Crystals that contain silver and their computed mean nearest-neighbour distance and formation energy

Below are mean nearest-neighbour distance and formation energy of 13 crystals that contain silver. They come from PET-OMat-S calculations run in UPET.

<table>
<tr><th>crystal</th><th>mean nearest-neighbour distance (Å)</th><th>formation energy (eV/atom)</th></tr>
<tr><td>Mg2AgGe (F-43m)</td><td>2.936</td><td>0.0105</td></tr>
<tr><td>Ag2Au (C2/c)</td><td>2.924</td><td>-0.0643</td></tr>
<tr><td>Al3Ag (P-6m2)</td><td>2.810</td><td>-0.0129</td></tr>
<tr><td>NiAg3 (Pmm2)</td><td>2.785</td><td>0.1760</td></tr>
<tr><td>Li4CuAgSb2 (R3m)</td><td>2.767</td><td>-0.4317</td></tr>
<tr><td>CoCuAgSn (F-43m)</td><td>2.719</td><td>0.2076</td></tr>
<tr><td>Nb4Al6Ag3Si3 (Pmm2)</td><td>2.661</td><td>-0.2201</td></tr>
<tr><td>Nb4ZnAl6Ag2Si3 (Pmm2)</td><td>2.654</td><td>-0.2749</td></tr>
<tr><td>Ag2GePbSe4 (I-4)</td><td>2.560</td><td>-0.2437</td></tr>
<tr><td>In2CuAgSe4 (I-4)</td><td>2.527</td><td>-0.4280</td></tr>
<tr><td>ZnCuAgSnSe4 (I-4)</td><td>2.501</td><td>-0.3718</td></tr>
<tr><td>MgAgN (P6_3/mmc)</td><td>2.314</td><td>0.1853</td></tr>
<tr><td>AgAuB4C4 (P2/m)</td><td>1.675</td><td>0.2699</td></tr>
</table>

- Of all entries, AgAuB4C4 has the highest formation energy (0.2699 eV/atom). Li4CuAgSb2 has the lowest (-0.4317 eV/atom).
- In these data, the mean nearest-neighbour distance does not follow the formation energy in any clear way.
- The mean formation energy is -0.3478 eV/atom among the 3 crystals that contain selenium. It is -0.0155 eV/atom among the others.